### Computed volume per atom and band gap for a set of crystals of space group P2_1/m

We calculate the volume per atom and band gap of 10 crystals of space group P2_1/m with PBE+D3(BJ), using VASP, and collect the results in the table below. The column with the mean atomic mass follows from the formula and does not depend on the calculations.

```
crystal    mean atomic mass (u)  volume per atom (Å³)  band gap (eV)
MoSnTe4                     121                  26.8          0.000
WMoTe2Se2                   115                  22.8          0.000
MoSnSe4                      88                  22.6          0.000
Cu2BiSbS4                    73                  20.7          0.466
WMoSe4                       99                  20.3          0.000
CdBiBrO2                     87                  20.3          2.568
MoSnS4                       57                  19.9          0.000
W2Se3S                      106                  19.3          0.836
Mo2SeS3                      61                  17.9          0.707
CdSnO2                       66                  17.2          0.476
```

Of all entries, MoSnTe4 shows the largest volume per atom (26.8 Å³) and CdSnO2 the smallest (17.2 Å³). As the volume per atom rises, the mean atomic mass tends to rise too. The tendency breaks for Cu2BiSbS4 and W2Se3S. With 20.7 Å³ against 19.3 Å³, the volume per atom of Cu2BiSbS4 is larger, yet its mean atomic mass (73 u) is lower than that of W2Se3S (106 u). Go down the group in MoSnS4 19.9 Å³, MoSnSe4 22.6 Å³, MoSnTe4 26.8 Å³, and the volume per atom increases each time.